Electron affinity, ionisation energy and minimum direct gap of films with (001) faces

Using GPAW 26.7.0 and PBE0@PBE, we calculated the electron affinity, ionisation energy and minimum direct gap of 11 films with (001) faces, and the table that follows lists them for each crystal. All calculations start from structures that were relaxed with r2SCAN in a previous step.

| crystal | crystal structure | film | electron affinity (eV) | ionisation energy (eV) | minimum direct gap (eV) |
|---|---|---|---|---|---|
| C(001) | Ia-3 | 6.7 Å, H-capped | 0.474 | 4.59 | 4.118 |
| LiH(001) | rock salt | 4.0 Å | 1.288 | 5.09 | 5.497 |
| BaBr2(001) | Pnma | 4.9 Å | 1.668 | 8.63 | 7.037 |
| BaSe(001) | rock salt | 16.7 Å | 1.755 | 5.24 | 3.488 |
| Ge(001) | diamond | 7.1 Å, H-capped | 2.608 | 5.67 | 3.059 |
| PbSe(001) | rock salt | 15.4 Å | 3.332 | 5.05 | 1.735 |
| HfSnO4(001) | P2_1/c | 10.7 Å | 3.454 | 8.36 | 4.904 |
| SiO2(001) | P4_12_12 | 7.1 Å | 3.483 | 9.82 | 6.367 |
| AgCl(001) | rock salt | 5.4 Å | 3.728 | 7.35 | 4.588 |
| SiGeO4(001) | P-42_1m | 11.2 Å | 4.421 | 8.13 | 3.712 |
| NaIO4(001) | I4_1/a | 14.7 Å | 4.943 | 9.96 | 5.015 |

As for the electron affinity, the two ends of the range are marked by NaIO4(001) with 4.943 eV and by C(001) with 0.474 eV. Crystals with a larger electron affinity tend to have a higher ionisation energy as well.

You can see an exception in PbSe(001) and BaBr2(001): PbSe(001) has the larger electron affinity of the two, 3.332 eV compared with 1.668 eV, and still its ionisation energy (5.05 eV) is lower than that of BaBr2(001) (8.63 eV). Compare also AgCl(001) with HfSnO4(001). Although AgCl(001) has the larger electron affinity, 3.728 eV as opposed to 3.454 eV, the ionisation energy of AgCl(001) is lower: 7.35 eV against 8.36 eV for HfSnO4(001). Grouping the crystals gives the following means for the electron affinity: 4.075 eV for the 4 that contain oxygen, and 2.122 eV for the remainder.